The table holds band gap, density and volume per atom for 7 crystals of space group R-3m that contain oxygen. The values come from r2SCAN calculations run in GPAW.

| crystal | band gap (eV) | density (g/cm³) | volume per atom (Å³) |
|---|---|---|---|
| Ca3P2O8 | 6.3 | 3.455 | 11.47 |
| MgTi4O8 | 0.0 | 3.896 | 11.27 |
| Zn2Al3InO8 | 3.5 | 5.256 | 10.26 |
| Li4NiRu3O8 | 0.0 | 5.834 | 9.21 |
| Mo2As2O | 0.0 | 5.951 | 19.97 |
| ZrNbO4 | 0.0 | 6.495 | 10.57 |
| PtSnO2 | 0.0 | 9.848 | 14.58 |

Band gap and density tend to move in opposite directions in this table. Zn2Al3InO8 goes against this: its band gap is larger than that of MgTi4O8 (3.5 eV against 0.0 eV), yet its density is higher (5.256 g/cm³ against 3.896 g/cm³). Of all entries, PtSnO2 has the highest density, at 9.848 g/cm³, and Ca3P2O8 the lowest, at 3.455 g/cm³.